This table collects calculated reflectance at 589 nm and extinction coefficient at 589 nm for 12 crystals that contain sulfur. The calculations used r2SCAN and were carried out in VASP. The mean atomic mass is computed from the formula and is not an output of the calculations.

```
crystal	structure	reflectance at 589 nm (%)	extinction coefficient at 589 nm	mean atomic mass (u)
CuSiBiS	R3m	38.83	1.18	83
CuSiSbS	R3m	36.14	0.78	61
CuSiAsS	R3m	31.77	0.50	50
CuSiPS	R3m	31.12	0.44	39
Cu2GeS3	Cc	29.60	0.99	49
Cu2HgGeS4	I-42m	28.82	0.91	66
AlCuS2	R3m	23.62	0.14	39
AlAg2BS4	I-4	20.58	0.00	48
Al2TeSeS	Cc	19.28	0.00	59
Mg3ZnSe2S2	Pm	14.96	0.00	45
Na2AlBS4	I-4	14.49	0.00	27
ZnCuS2	P3m1	4.37	0.44	48
```

Ranked by extinction coefficient at 589 nm, the crystals largely follow the same ranking in reflectance at 589 nm, but the match is not exact. The tendency does not hold for ZnCuS2 and AlAg2BS4. Although ZnCuS2 has a higher extinction coefficient at 589 nm (0.44 against 0.00), its reflectance at 589 nm is lower (4.37 % against 20.58 %).

Cu2GeS3 and CuSiSbS also run against the tendency. The extinction coefficient at 589 nm of Cu2GeS3 is higher, at 0.99 compared with 0.78, but its reflectance at 589 nm, 29.60 %, is lower than that of CuSiSbS (36.14 %). Crystals that contain copper, 8 in total, average 0.67 in extinction coefficient at 589 nm, compared with 0.00 for the remaining ones. Moving down the group in CuSiPS 0.44, CuSiAsS 0.50, CuSiSbS 0.78, CuSiBiS 1.18, the extinction coefficient at 589 nm grows steadily.